**Calculated effective electron mass and band gap of crystals that contain gold**

We calculated the effective electron mass and band gap of 6 crystals that contain gold with LDA, using Quantum ESPRESSO. The results are given in the table.

| crystal | structure | electron mass (mₑ) | band gap (eV) |
|---|---|---|---|
| SrAu2S4 | I4_1/a | 0.981 | 0.8 |
| KAuCl4 | I4/mcm | 0.728 | 1.3 |
| SrAu2Se4 | I4_1/a | 0.626 | 0.3 |
| YAuS2O8 | Amm2 | 0.530 | 1.6 |
| Ag3AuS2 | R32 | 0.400 | 0.9 |
| K5AuAsP | P6_3mc | 0.263 | 0.5 |

No clear relation between the band gap and the effective electron mass is apparent in these data. SrAu2S4 has the largest effective electron mass, at 0.981 mₑ, and K5AuAsP the smallest, at 0.263 mₑ.